Computed density, formation energy and mean nearest-neighbour distance in crystals that contain bismuth

Here we consider 12 crystals that contain bismuth and report their density, formation energy and mean nearest-neighbour distance, which were calculated at the LDA level with CP2K.

| crystal | structure | density (g/cm³) | formation energy (eV/atom) | mean nearest-neighbour distance (Å) |
|---|---|---|---|---|
| InBiO3 | Pnma | 9.143 | -1.51 | 2.172 |
| Bi2O3 | P4_2/mcm | 9.364 | -1.10 | 2.341 |
| CuBiSbCl | P3m1 | 6.274 | -0.20 | 2.527 |
| Cr2BiIBr2 | Pmm2 | 6.430 | -0.40 | 2.566 |
| BiSbSe3 | Pnma | 7.081 | -0.25 | 2.721 |
| Bi2TeSe2 | I-4m2 | 6.683 | 0.05 | 2.858 |
| Bi2Te2Se | C2/m | 8.209 | -0.15 | 2.882 |
| Ge2Bi2Te5 | R3m | 7.325 | -0.12 | 2.952 |
| Bi7Sb | R3m | 9.786 | 0.01 | 3.003 |
| Bi2Sb4Te5Se | P3m1 | 7.262 | -0.14 | 3.009 |
| GaIn5Bi6 | P-4m2 | 9.285 | 0.00 | 3.041 |
| In2BiSb3 | P-6m2 | 8.126 | 0.10 | 3.110 |

There is no evident connection here between the mean nearest-neighbour distance and the density.